For 17 crystals of space group C2/m, the shear modulus, volume per atom and density listed in the table are results of calculations carried out with MACE at the MACE-MPA-0 level.

```
crystal        shear modulus (GPa)  volume per atom (Å³)  density (g/cm³)
ZrWSn2S8                      23.8                23.284             4.57
Mg6ZnCdO8                     82.9                10.215             4.59
Zr3GeO8                       85.2                12.377             5.30
TaNbV2O8                      71.0                11.597             6.01
Ba4TaGaO8                     48.9                16.350             6.73
Ba2LaAg5O6                    20.2                17.603             7.07
In2Ag3BiO6                    26.5                16.526             7.19
Zn4Cu                         32.7                13.967             7.73
LaYRu4As4                     55.6                18.333             8.44
FeRuBi2O6                     36.6                13.070             8.52
MnFe2CoNi2Pt2                 94.6                12.964            11.74
Al6Pt5Ru                      60.3                14.373            11.92
Ni5Au2                        58.4                12.911            12.63
Hf5InN6                       98.2                11.862            12.73
NiPtRu2                      121.9                13.681            13.83
Fe3NiAg2Pt6                   74.5                14.799            15.08
NiPtW2                        72.1                14.670            17.59
```

- The shear modulus spans the range from 20.2 GPa for Ba2LaAg5O6 to 121.9 GPa for NiPtRu2.
- The data suggest that the volume per atom is generally smaller in crystals whose shear modulus is higher.
- One pair that goes against it is NiPtRu2 and TaNbV2O8. Although NiPtRu2 has the higher shear modulus, 121.9 GPa compared with 71.0 GPa, its volume per atom of 13.681 Å³ is larger than the 11.597 Å³ of TaNbV2O8.
- Likewise, Fe3NiAg2Pt6 has a higher shear modulus than FeRuBi2O6, with 74.5 GPa against 36.6 GPa, but its volume per atom of 14.799 Å³ is nonetheless larger than that of FeRuBi2O6, which is 13.070 Å³.

It should be kept in mind that such calculations cannot establish whether every one of these crystals can actually be made, and some are known only on paper.